For 6 crystals that contain bismuth, the table gives the minimum optical phonon frequency, mean nearest-neighbour distance, minimum direct gap and birefringence, all calculated in VASP 6.6.1 at the PBEsol level.

```
crystal       structure  min. optical phonon at Γ (cm⁻¹)  mean nearest-neighbour distance (Å)  minimum direct gap (eV)  birefringence, extraordinary less ordinary index
LaAl2BiO6           R32                           −81.37                                2.007                      2.8                                              0.03
In3BiO6              R3                           106.65                                2.161                      2.3                                             −0.09
KTi2BiO6          I-42m                          −143.57                                2.075                      2.1                                              0.04
TiCoBi     half-Heusler                           206.90                                2.576                      1.6                                              0.00
NbFeBi     half-Heusler                           181.86                                2.601                      1.3                                              0.00
BiCl3         ReO3 type                           −35.32                                2.681                      1.1                                              0.00
```

The highest minimum optical phonon frequency in the table belongs to TiCoBi, at 206.90 cm⁻¹, and the lowest minimum optical phonon frequency belongs to KTi2BiO6, at −143.57 cm⁻¹. On the whole, a higher birefringence goes along with a lower minimum optical phonon frequency in this table. TiCoBi doesn't follow this tendency: its birefringence is higher than that of In3BiO6 (0.00 against -0.09), yet its minimum optical phonon frequency is higher (206.90 cm⁻¹ against 106.65 cm⁻¹). On average, the minimum optical phonon frequency is −39.43 cm⁻¹ for the 3 crystals that contain oxygen and 117.81 cm⁻¹ for the rest. The table uses negative numbers for imaginary frequencies. If one appears, the structure as shown is not a stable one.